Calculated volume per atom and density of states near the Fermi level for crystals of space group Imma

This memo covers 11 crystals of space group Imma. For each one the table gives the volume per atom and density of states near the Fermi level, calculated with r2SCAN in VASP 6.6.1.

```
crystal,volume per atom (Å³),DOS within 0.2 eV of the Fermi level (states/eV per atom)
LaAu2,24.149,0.8
AlCuW,13.345,0.3
LaZn2,22.063,0.8
ZrWMo,18.428,0.5
ZrTaW,19.341,1.2
Zn3SiO,14.582,0.2
ScFeCo,14.232,0.5
TaCoCu,12.875,1.2
VRu,13.355,0.9
AlCuAg,14.521,0.2
ZrVW,17.484,1.2
```

Of all entries, LaAu2 shows the largest volume per atom (24.149 Å³), while TaCoCu shows the smallest volume per atom (12.875 Å³). I see no clear relation between density of states near the Fermi level and volume per atom in this table.